For 17 crystals that contain hafnium, the transverse speed of sound and maximum zone-centre phonon frequency without LO shift were calculated with PET-OMat-S using UPET 0.3.1, and the results are gathered in the following table.

```
crystal,transverse speed of sound (km/s),"max. phonon at Γ, no LO shift (cm⁻¹)"
Li2HfMoO6 (R3),3.516,830.4
HfTiV2O8 (Pm),2.635,983.5
ZrHf2Ti2N5 (Cm),3.838,573.9
Hf3As4 (I-43d),2.215,197.7
Zr2Hf2TiN5 (Immm),3.762,554.9
HfTaN (Pm),2.779,565.0
Hf2Si3Ge (C2),3.179,334.8
Hf3VO8 (Immm),3.461,782.2
Hf2TiTaO8 (Pmmm),3.451,765.2
HfCo2 (cubic Laves),2.432,308.4
Hf2NbAlO8 (Cmm2),3.787,793.4
Hf2SiSnO8 (Imm2),3.580,809.3
Hf2CrN3 (P-3m1),3.498,539.1
ZrHf4N5 (R-3m),3.305,513.4
HfVO4 (Cm),2.930,860.2
HfTi5Ge4 (P4/m),3.477,297.1
Na2HfWO6 (C2),2.206,749.0
```

Within this set, ZrHf2Ti2N5 has the highest transverse speed of sound, at 3.838 km/s, whereas Na2HfWO6 has the lowest transverse speed of sound, at 2.206 km/s. For the crystals considered here, knowing the maximum zone-centre phonon frequency without LO shift says little about the transverse speed of sound, as no consistent relation between them can be seen. Although the maximum zone-centre phonon frequency without LO shift of ZrHf2Ti2N5 (573.9 cm⁻¹) is almost identical to that of HfTaN (565.0 cm⁻¹), the two differ markedly in transverse speed of sound, with 3.838 km/s against 2.779 km/s.